The table lists the density of states near the Fermi level and minimum optical phonon frequency of 7 crystals of space group P4/mmm. All values were calculated with PBE in GPAW.

| crystal | DOS within 0.2 eV of the Fermi level (states/eV per atom) | min. optical phonon at Γ (cm⁻¹) |
|---|---|---|
| LiAlAg2 | 0.254 | 82.67 |
| ZnGa2 | 0.327 | 44.45 |
| Ni2HgSi | 0.353 | 59.81 |
| NaPb | 0.479 | 106.82 |
| AlGaBi2 | 0.560 | -49.58 |
| BaHfZn2 | 0.657 | 62.99 |
| Ta2NbRu3 | 0.753 | 66.13 |

The highest minimum optical phonon frequency belongs to NaPb, with 106.82 cm⁻¹. The lowest minimum optical phonon frequency belongs to AlGaBi2, with -49.58 cm⁻¹. Looking at the minimum optical phonon frequency and the density of states near the Fermi level together, we find no clear relation between them.

We write imaginary phonon frequencies as negative numbers in the table. Such a frequency means that the structure is not stable in this form.